Bulk modulus, longitudinal speed of sound and mean nearest-neighbour distance of crystals that contain aluminium

Calculated values of bulk modulus, longitudinal speed of sound and mean nearest-neighbour distance for 17 crystals that contain aluminium follow. Method: MACE-MPA-0, program: MACE.

<table>
<tr><th>crystal</th><th>bulk modulus (GPa)</th><th>longitudinal speed of sound (km/s)</th><th>mean nearest-neighbour distance (Å)</th></tr>
<tr><td>Sc2AlN3 (P-3m1)</td><td>214</td><td>9.8</td><td>2.173</td></tr>
<tr><td>AlNiRu (P3m1)</td><td>201</td><td>6.3</td><td>2.499</td></tr>
<tr><td>AlGaB2O6 (R-3)</td><td>197</td><td>9.1</td><td>1.508</td></tr>
<tr><td>Sc2AlIn2N5 (R3m)</td><td>189</td><td>7.4</td><td>2.227</td></tr>
<tr><td>Al2SiSnO6 (R3)</td><td>173</td><td>7.3</td><td>1.894</td></tr>
<tr><td>LaYAl2O6 (P-3m1)</td><td>148</td><td>6.3</td><td>1.960</td></tr>
<tr><td>Sc2TiAlO6 (R32)</td><td>148</td><td>7.5</td><td>1.870</td></tr>
<tr><td>Hf2AlC (P6_3/mmc)</td><td>146</td><td>5.2</td><td>2.447</td></tr>
<tr><td>Al2PN (P3m1)</td><td>118</td><td>8.4</td><td>2.028</td></tr>
<tr><td>Zr3Al3Cu2Pt (P-62m)</td><td>115</td><td>5.1</td><td>2.630</td></tr>
<tr><td>LiAl2Co (Heusler)</td><td>105</td><td>7.0</td><td>2.527</td></tr>
<tr><td>Al2NiAg (R3m)</td><td>103</td><td>4.9</td><td>2.590</td></tr>
<tr><td>AlGa3P2N2 (Pm)</td><td>85</td><td>5.8</td><td>2.083</td></tr>
<tr><td>Al5BSb6 (P3m1)</td><td>58</td><td>4.6</td><td>2.585</td></tr>
<tr><td>AlIn3SbAs2P (Pm)</td><td>56</td><td>4.2</td><td>2.561</td></tr>
<tr><td>Al2In4B2Sb7As (Amm2)</td><td>51</td><td>3.8</td><td>2.501</td></tr>
<tr><td>AlIn2Sb3 (I-4m2)</td><td>44</td><td>3.7</td><td>2.777</td></tr>
</table>

Crystals with a higher longitudinal speed of sound mostly have a smaller mean nearest-neighbour distance. Compare Sc2AlN3 with Al2SiSnO6: longitudinal speed of sound 9.8 km/s and 7.3 km/s, mean nearest-neighbour distance 2.173 Å and 1.894 Å. Here the higher longitudinal speed of sound comes with the larger mean nearest-neighbour distance. Of all entries, AlIn2Sb3 reaches the largest mean nearest-neighbour distance (2.777 Å), while AlGaB2O6 has the smallest (1.508 Å).